### Films with (001) faces, mean nearest-neighbour distance, surface energy, work function and density of states near the Fermi level

Here are calculated mean nearest-neighbour distance, surface energy, work function and density of states near the Fermi level for 9 films with (001) faces. The calculations were done with PBEsol in Quantum ESPRESSO.

| crystal | crystal structure | film | mean nearest-neighbour distance (Å) | surface energy (J/m²) | work function (eV) | DOS within 0.2 eV of the Fermi level (states/eV per atom) |
|---|---|---|---|---|---|---|
| Cd2Au3(001) | C2/m | 14.2 Å | 2.7965 | 0.960 | 4.479 | 0.3 |
| TaC(001) | rock salt | 6.7 Å | 2.1504 | 1.846 | 3.594 | 0.3 |
| AlAs(001) | rock salt | 10.5 Å | 2.5570 | 0.462 | 4.896 | 0.4 |
| HfTi4N5(001) | Immm | 22.7 Å | 2.0794 | 2.954 | 3.093 | 0.4 |
| Al(001) | fcc | 10.0 Å | 2.8327 | 1.122 | 4.375 | 0.5 |
| BaHgPb(001) | C2/m | 12.2 Å | 3.1755 | 0.486 | 2.838 | 0.5 |
| Ta3V2C5(001) | Immm | 23.0 Å | 2.1353 | 3.826 | 4.197 | 0.5 |
| In4Au(001) | Ccce | 6.4 Å | 2.7185 | 0.693 | 4.034 | 0.5 |
| CoPd(001) | C2/m | 8.7 Å | 2.4875 | 2.154 | 4.887 | 1.3 |

- The largest mean nearest-neighbour distance in the table belongs to BaHgPb(001) (3.1755 Å), the smallest to HfTi4N5(001) (2.0794 Å).
- On the whole, surface energy falls as mean nearest-neighbour distance rises in this table, with some exceptions.
- Al(001) does not fit the trend. Compared with AlAs(001), its mean nearest-neighbour distance is larger (2.8327 Å against 2.5570 Å), while its surface energy is higher (1.122 J/m² against 0.462 J/m²).
- TaC(001) and Ta3V2C5(001) have nearly the same mean nearest-neighbour distance (2.1504 Å and 2.1353 Å), but clearly different surface energies (1.846 J/m² and 3.826 J/m²).